For this exercise we took 6 crystals that contain hydrogen and calculated their Debye temperature, density, shear modulus and birefringence with PBEsol, using VASP 6.6.1. The results are in the table.

| crystal | structure | elastic Debye temperature (K) | density (g/cm³) | shear modulus (GPa) | birefringence, extraordinary less ordinary index |
|---|---|---|---|---|---|
| CsRb3H4 | Pm-3m | 185 | 2.98 | 8.55 | 0.00 |
| Na2InH4ClO4 | P4/nmm | 302 | 2.79 | 12.69 | −0.03 |
| K2CdH4 | I4/mmm | 310 | 2.89 | 16.18 | −0.19 |
| Li4H3I | Pm-3m | 400 | 2.11 | 19.41 | 0.00 |
| NaH | rock salt | 514 | 1.45 | 20.43 | 0.00 |
| Sr4H4BrCl3 | I4mm | 310 | 3.86 | 24.50 | 0.00 |

Looking down the density column, we found the largest value for Sr4H4BrCl3 (3.86 g/cm³) and the smallest for NaH (1.45 g/cm³). When we sorted the crystals by density, the Debye temperature mostly went the other way: where the density was higher, the Debye temperature was usually lower. The trend did not hold for every pair. Sr4H4BrCl3 had the higher density (3.86 g/cm³ against 2.79 g/cm³), yet its Debye temperature (310 K) was higher than that of Na2InH4ClO4 (302 K).